Ionisation energy, electron affinity and surface energy across films with (110) faces that contain carbon

Here we have 6 films with (110) faces that contain carbon, and the table gives their ionisation energy, electron affinity and surface energy as we calculate them with PBE in VASP.

```
crystal       crystal structure    film  ionisation energy (eV)  electron affinity (eV)  surface energy (J/m²)
MgCO3(110)                 Pnma   9.4 Å                    6.55                     2.7                  0.592
SrCO3(110)                 Pnma   5.6 Å                    5.83                     2.3                  0.477
NaC(110)               I4_1/acd  12.0 Å                    4.91                     1.7                  0.431
Si3GeC2(110)             C222_1   4.6 Å                    4.21                     4.2                  1.147
TiC(110)            zinc blende  11.7 Å                    3.50                     3.4                  1.880
HfC(110)            zinc blende   7.1 Å                    3.33                     3.0                  1.965
```

Ionisation energy and surface energy tend to pull in opposite directions here: a higher ionisation energy usually comes with a lower surface energy. Not every pair follows it. MgCO3(110) has an ionisation energy of 6.55 eV and NaC(110) one of 4.91 eV, but the surface energy of MgCO3(110) is 0.592 J/m², which is higher than the 0.431 J/m² of NaC(110). Of all these crystals, NaC(110) shows the lowest surface energy at 0.431 J/m², while HfC(110) reaches 1.965 J/m², the highest surface energy here.